# Calculated band gaps of crystals that contain germanium

Below are 8 crystals that contain germanium with their band gaps. The values come from HSE03 calculations run in VASP 6.6.1. Before these calculations, the structures had been relaxed with PBE. The mean atomic mass is taken from the formula of each crystal. It is not a result of the calculations.

| crystal | mean atomic mass (u) | band gap (eV) |
|---|---|---|
| Y2HfGeO7 (Cm) | 49 | 5.61 |
| Hf2SiGeO8 (C2/m) | 49 | 2.92 |
| GeS2 (Pa-3) | 46 | 0.00 |
| CoGe (P2_13) | 66 | 0.00 |
| Si2GeN4 (P2_1/m) | 26 | 4.78 |
| Ge5C3 (P-43m) | 50 | 0.00 |
| SrMoGeO6 (P312) | 39 | 2.94 |
| Si2GeO6 (C2) | 25 | 6.20 |

Splitting the table helps here. The 4 crystals that contain oxygen have a mean band gap of 4.42 eV, the others one of 1.20 eV. In most pairs of crystals, the one with the higher mean atomic mass has the smaller band gap. Compare Y2HfGeO7 with SrMoGeO6. With 49 u against 39 u, Y2HfGeO7 has the higher mean atomic mass. Its band gap, however, is larger, at 5.61 eV against 2.94 eV.